**Calculated band gaps of crystals that contain oxygen**

In VASP 6.6.1, with G0W0@PBE, the band gaps were calculated for 13 crystals that contain oxygen, and the table reports the results. Structures used here come from an earlier relaxation with r2SCAN+D3(BJ). Mean atomic masses in the table follow directly from the formulas and are not results of the calculations.

```
crystal,structure,band gap (eV),mean atomic mass (u)
MgSnO3,P4mm,2.7,38.20
CrO3,Ama2,3.8,25.00
H2SeO3,P1,6.8,21.50
MgGeO3,P4mm,3.7,28.99
MgTiO3,P4mm,4.5,24.03
AgNO2,Imm2,3.0,38.47
ScHO2,R-3m,6.3,19.49
MgH2O2,P-3m1,7.6,11.66
AgCNO,P2_1/m,4.9,37.47
H2O,P4_2nm,9.0,6.00
TeH2O3,P1,5.2,29.60
LiHO,P4/nmm,7.5,7.98
MgSn5O6,Pm,1.6,59.49
```

Where the mean atomic mass is higher, the band gap is usually smaller. With a mean atomic mass of 37.47 u, AgCNO exceeds CrO3 (25.00 u) in this respect, yet the band gap of AgCNO, 4.9 eV, is larger than that of CrO3, 3.8 eV. The band gap ranges from 1.6 eV for MgSn5O6 to 9.0 eV for H2O. The 6 crystals that contain hydrogen have a mean band gap of 7.1 eV, the others one of 3.5 eV.